### Calculated densities of states near the Fermi level of crystals of space group P6/mmm

To get a feel for how such data can be read, we start from a table of 9 crystals of space group P6/mmm. Their densities of states near the Fermi level were calculated with PBE in FLEUR. Before these calculations, the crystal structures had already been relaxed with a different method, PBEsol. One column needs no calculation at all: the mean atomic mass comes straight from the formula of each crystal.

| crystal | DOS within 0.2 eV of the Fermi level (states/eV per atom) | mean atomic mass (u) |
|---|---|---|
| AlB2 | 0.1 | 16.2 |
| NaAu2 | 0.2 | 139.0 |
| CaZn5 | 0.3 | 61.2 |
| SrGa2 | 0.5 | 75.7 |
| WB2 | 0.5 | 68.5 |
| MoB2 | 0.5 | 39.2 |
| PtSn | 0.8 | 156.9 |
| LuCo3Ag2 | 0.8 | 94.6 |
| CrB2 | 0.9 | 24.5 |

If we sort the table by density of states near the Fermi level, CrB2 comes out on top with 0.9 states/eV per atom, and AlB2 sits at the bottom with 0.1 states/eV per atom. Knowing the mean atomic mass of a crystal in this table does not tell us much about its density of states near the Fermi level, since the two show no clear relation here.